Density of states near the Fermi level and formation energy for a set of crystals that contain hafnium

The density of states near the Fermi level and formation energy in the following table are calculated values. They were obtained with PBEsol in CP2K for 10 crystals that contain hafnium. The mean atomic mass follows from the formula of each crystal, so it is not a calculated result.

<table>
<tr><th>crystal</th><th>mean atomic mass (u)</th><th>DOS within 0.2 eV of the Fermi level (states/eV per atom)</th><th>formation energy (eV/atom)</th></tr>
<tr><td>Zr2HfC3 (I4/mmm)</td><td>66.16</td><td>0.1</td><td>-0.99</td></tr>
<tr><td>Hf3C2N (I4/mmm)</td><td>95.58</td><td>0.2</td><td>-1.48</td></tr>
<tr><td>Ba2HfNbO6 (P4/mmm)</td><td>64.21</td><td>0.2</td><td>-3.22</td></tr>
<tr><td>ZrHfSi2 (Pmc2_1)</td><td>81.47</td><td>0.2</td><td>-0.97</td></tr>
<tr><td>HfTiMo2N4 (Pmm2)</td><td>59.29</td><td>0.3</td><td>-1.27</td></tr>
<tr><td>HfTa2MoC4 (Pmm2)</td><td>85.55</td><td>0.3</td><td>-0.64</td></tr>
<tr><td>Hf2Ge (I4/mcm)</td><td>143.20</td><td>0.4</td><td>-0.69</td></tr>
<tr><td>Hf2TiTaSi4 (Pm)</td><td>87.27</td><td>0.4</td><td>-0.78</td></tr>
<tr><td>HfPd2Si2 (I4/mmm)</td><td>89.50</td><td>0.5</td><td>-0.76</td></tr>
<tr><td>HfVSi4 (Amm2)</td><td>56.96</td><td>0.6</td><td>-0.50</td></tr>
</table>

- The highest formation energy in the table belongs to HfVSi4 and the lowest formation energy to Ba2HfNbO6.
- As a tendency, a crystal with a higher formation energy also has a higher density of states near the Fermi level.
- Not every pair fits. Take Zr2HfC3 (formation energy -0.99 eV/atom, density of states near the Fermi level 0.1 states/eV per atom) and Hf3C2N (formation energy -1.48 eV/atom, density of states near the Fermi level 0.2 states/eV per atom): Zr2HfC3 has the higher formation energy, yet its density of states near the Fermi level is lower.